The 14 crystals of space group C2/m that contain fluorine in the table below are compared by their density and volume per atom, which were computed with SevenNet at the SevenNet-0 level. It should be said that the mean atomic mass does not come from the calculations but simply from the formula of each crystal.

| crystal | mean atomic mass (u) | density (g/cm³) | volume per atom (Å³) |
|---|---|---|---|
| K2AuF4 | 50 | 4.5 | 18.616 |
| Bi4N3F3 | 93 | 8.8 | 17.628 |
| Pb2OF5 | 66 | 6.4 | 17.001 |
| InSbOF5 | 43 | 4.6 | 15.809 |
| InBiOF5 | 54 | 5.8 | 15.479 |
| Sn2OF5 | 44 | 4.8 | 15.014 |
| InAsOF5 | 38 | 4.2 | 14.704 |
| As4N3F3 | 40 | 4.9 | 13.561 |
| NaAgH2F4 | 26 | 3.2 | 13.383 |
| Li2Ag3F6 | 41 | 5.3 | 12.971 |
| Ti4Pb2O9F2 | 46 | 6.0 | 12.911 |
| AlGaFe2F10 | 28 | 3.7 | 12.811 |
| Li2Cu3F6 | 29 | 4.0 | 12.149 |
| Ge2OF5 | 32 | 4.4 | 12.137 |

Crystals with a higher mean atomic mass tend to have a larger volume per atom as well, although this is a general tendency and not a strict rule. Not all crystals fit this pattern, as the case of Ti4Pb2O9F2 and InAsOF5 shows: the mean atomic mass of Ti4Pb2O9F2 is higher (46 u against 38 u), while its volume per atom is smaller (12.911 Å³ against 14.704 Å³). In the series InAsOF5 14.704 Å³, InSbOF5 15.809 Å³, InBiOF5 15.479 Å³, only one element changes as it moves down a group of the periodic table, but the volume per atom neither rises nor falls all the way. The volume per atom ranges from 12.137 Å³ for Ge2OF5, which has the smallest volume per atom, up to 18.616 Å³ for K2AuF4, which has the largest volume per atom.